Calculated isotopically pure lattice thermal conductivity at 300 K, maximum zone-centre phonon frequency without LO shift and volume per atom for crystals of space group C2/m

Using the unnamed code and the PBEsol method, we computed the isotopically pure lattice thermal conductivity at 300 K, maximum zone-centre phonon frequency without LO shift and volume per atom for 6 crystals of space group C2/m, and the table gathers them in one place.

| crystal | lattice thermal conductivity at 300 K, single isotopes (W/(m K)) | max. phonon at Γ, no LO shift (cm⁻¹) | volume per atom (Å³) |
|---|---|---|---|
| SnPb3Te4 | 1.76 | 109 | 32.8 |
| Si4Sn | 32.78 | 488 | 22.5 |
| Si4Ge | 50.48 | 496 | 20.5 |
| NbInO4 | 6.19 | 882 | 14.2 |
| NbAlO4 | 15.95 | 921 | 11.8 |
| TiSi3O8 | 20.19 | 883 | 8.5 |

On the whole, the volume per atom and the maximum zone-centre phonon frequency without LO shift move in opposite directions: where the volume per atom is larger, the maximum zone-centre phonon frequency without LO shift is usually lower. One exception is NbAlO4. Its volume per atom of 11.8 Å³ is larger than the 8.5 Å³ of TiSi3O8, but its maximum zone-centre phonon frequency without LO shift, at 921 cm⁻¹, is higher than that of TiSi3O8, at 883 cm⁻¹. The highest maximum zone-centre phonon frequency without LO shift belongs to NbAlO4 (921 cm⁻¹), while SnPb3Te4 has the lowest (109 cm⁻¹).